**Calculated electron affinity, ionisation energy and minimum direct gap of films that contain tin**

This table holds 9 films that contain tin. Its columns give the electron affinity, ionisation energy and minimum direct gap. All values came from HSE06 calculations in VASP 6.6.1. Before these calculations, the structures were relaxed with r2SCAN.

```
crystal,crystal structure,film,electron affinity (eV),ionisation energy (eV),minimum direct gap (eV)
Sn3N4(0001),P6_3/m,5.2 Å,5.51,6.33,0.98
GeSn2N4(010),P2_1/m,8.3 Å,5.27,6.35,1.08
ZnSnAs2(110),I-42d,10.3 Å,4.33,5.24,1.07
Sn2Te5(010),C2/m,10.7 Å,3.92,4.79,0.88
SnTe(110),rock salt,9.1 Å,3.77,4.74,0.99
Sn3Te2Se(11-20),P-3m1,8.7 Å,3.75,4.82,1.16
SnPb2Se3(100),Immm,8.5 Å,3.37,4.84,1.54
KSn2AsBr2(11-20),P-6m2,8.3 Å,3.37,4.42,1.10
Li2SnF6(10-10),P-31m,8.7 Å,2.68,10.58,7.94
```

The minimum direct gap was largest for Li2SnF6(10-10) (7.94 eV) and smallest for Sn2Te5(010) (0.88 eV). A larger electron affinity generally went with a smaller minimum direct gap. This was a tendency, not a strict rule. GeSn2N4(010) went against this. Its electron affinity was larger than that of Sn2Te5(010) (5.27 eV against 3.92 eV). Yet its minimum direct gap was larger: 1.08 eV against 0.88 eV.